# Films with (11-20) faces, with calculated work function and density of states near the Fermi level

This table lists the work function and density of states near the Fermi level of 9 films with (11-20) faces. All values were calculated with LDA in CP2K. The structures used here are not relaxed with the same method. They were relaxed earlier with r2SCAN.

```
crystal             crystal structure   film  work function (eV)  DOS within 0.2 eV of the Fermi level (states/eV per atom)
MoN(11-20)                    WC type  4.3 Å                4.57                                                      0.764
ScCu2IN2(11-20)                 P-6m2  8.1 Å                4.77                                                      0.716
NiCuSb2(11-20)                  P-3m1  6.1 Å                4.87                                                      0.553
ZrVC2(11-20)                     R-3m  4.7 Å                4.21                                                      0.535
ScBC(11-20)                  P6_3/mmc  5.8 Å                3.71                                                      0.443
Ca2N(11-20)                      R-3m  8.9 Å                2.26                                                      0.332
Al3CuAg(11-20)                   P3m1  6.3 Å                4.67                                                      0.277
Si3Ge3Sn2C2(11-20)                R3m  7.5 Å                4.52                                                      0.273
Si4C(11-20)                       R3m  7.0 Å                4.98                                                      0.168
```

The work function ranges from 2.26 eV for Ca2N(11-20) to 4.98 eV for Si4C(11-20). Knowing the work function of a crystal in this table tells you little about its density of states near the Fermi level. A nearly equal work function does not mean a similar density of states near the Fermi level. MoN(11-20) has 4.57 eV and 0.764 states/eV per atom, Si3Ge3Sn2C2(11-20) has 4.52 eV and 0.273 states/eV per atom. The mean work function is 4.77 eV among the 3 crystals that contain copper and 4.04 eV among the others.